### Elastic constant C11, minimum optical phonon frequency and shear modulus of crystals of space group P6_3/mmc

10 crystals of space group P6_3/mmc were calculated with PBEsol in GPAW 26.7.0. The table gives their elastic constant C11, minimum optical phonon frequency and shear modulus. The column of mean atomic mass was taken from the formulas, not computed.

| crystal | C11 (GPa) | mean atomic mass (u) | min. optical phonon at Γ (cm⁻¹) | shear modulus (GPa) |
|---|---|---|---|---|
| TiAlMo2C2 | 409.17 | 48 | 70 | 139.7 |
| Ti3GaC2 | 381.78 | 40 | 77 | 135.2 |
| Ta2Al3Ni | 339.68 | 84 | 113 | 124.7 |
| TaBeSi | 354.67 | 73 | 113 | 123.5 |
| Ta2Al3Pt | 331.62 | 106 | 81 | 113.8 |
| AlW3C2 | 395.73 | 100 | 33 | 108.5 |
| SiSn | 118.09 | 73 | 38 | 37.2 |
| Li3Sb | 77.00 | 36 | 55 | 25.0 |
| Sn | 77.15 | 119 | 27 | 23.2 |
| CsHgSb | 59.27 | 152 | 26 | 12.8 |

Crystals with a higher shear modulus mostly have a higher elastic constant C11 as well. Ta2Al3Ni and AlW3C2 go against this: Ta2Al3Ni has the higher shear modulus (124.7 GPa against 108.5 GPa), yet its elastic constant C11 is lower, 339.68 GPa against 395.73 GPa. The elastic constant C11 is highest for TiAlMo2C2 at 409.17 GPa and lowest for CsHgSb at 59.27 GPa. Mean elastic constant C11: 395.56 GPa for the 3 entries that contain carbon, 193.93 GPa for the rest.